## Comparing maximum atomic spin moment and gap between filled and empty levels across point defects in crystals that contain titanium

The table lists 10 point defects in crystals that contain titanium together with their maximum atomic spin moment and gap between filled and empty levels. All values were calculated with PBEsol in SIESTA.

| crystal | crystal structure | defect | max. spin moment of an atom (μB) | gap between filled and empty levels (eV) |
|---|---|---|---|---|
| Sr2TiO4 | I4/mmm | Fe-doped, cell of 35 atoms | 1.714 | 0.08 |
| TiGeO4 | F-43m | Ti vacancy, cell of 23 atoms | 0.904 | 0.00 |
| La2Ti2SiO9 | C2/m | La vacancy (7-fold site), cell of 27 atoms | 0.756 | 0.00 |
| Mg2TiO4 | Imma | N-doped, cell of 28 atoms | 0.658 | 0.02 |
| Li5TiP3 | C2/c | Ti vacancy, cell of 35 atoms | 0.606 | 0.00 |
| Zr2HfTiO8 | P2 | 4.17% As | 0.556 | 0.64 |
| TiO2 | P6_422 | Ti vacancy, cell of 26 atoms | 0.438 | 0.36 |
| ZrHf2TiO8 | P-42m | N-doped, cell of 24 atoms | 0.432 | 0.00 |
| SrTiO3 | Amm2 | Bi-doped, cell of 30 atoms | 0.181 | 0.00 |
| Sr3ZrTi2O9 | P-3m1 | Bi-doped, cell of 45 atoms | 0.178 | 0.11 |

- We find no clear trend connecting maximum atomic spin moment and gap between filled and empty levels for these crystals.
- A useful pair is the Ti vacancy in TiO2 and N-doped ZrHf2TiO8. Their maximum atomic spin moment is almost equal (0.438 μB and 0.432 μB), but the gap between filled and empty levels is 0.36 eV for the Ti vacancy in TiO2 and 0.00 eV for N-doped ZrHf2TiO8.
- Of the crystals in the table, 3 contain zirconium. These have a mean gap between filled and empty levels of 0.25 eV. The other crystals have a mean of 0.07 eV.